Here 10 films with (11-20) faces that contain phosphorus are listed with surface energy and band gap. These values were calculated in ABINIT 10.8.3 with PBE.

| crystal | crystal structure | film | surface energy (J/m²) | band gap (eV) |
|---|---|---|---|---|
| TaNbP2(11-20) | P-6m2 | 6.6 Å | 2.4 | 0.000 |
| AlGaPN(11-20) | R3m | 7.1 Å | 0.5 | 0.976 |
| Ga2SbP(11-20) | P3m1 | 6.2 Å | 0.4 | 0.411 |
| In2AsP(11-20) | P3m1 | 4.3 Å | 0.4 | 1.921 |
| InBP2(11-20) | R3m | 3.7 Å | 0.1 | 1.161 |
| ScAl2P3(11-20) | P-6m2 | 7.3 Å | 0.9 | 0.000 |
| TaP(11-20) | WC type | 6.6 Å | 2.5 | 0.000 |
| GaAlP2(11-20) | P3m1 | 5.8 Å | 0.8 | 1.166 |
| MoP(11-20) | WC type | 8.1 Å | 2.4 | 0.000 |
| Al5AsP4(11-20) | R3m | 5.9 Å | 0.9 | 0.388 |

Where the band gap is larger, the surface energy is usually lower. One exception is GaAlP2(11-20). Its band gap of 1.166 eV exceeds the 0.411 eV of Ga2SbP(11-20). Its surface energy, 0.8 J/m², is nevertheless higher than the 0.4 J/m² of Ga2SbP(11-20).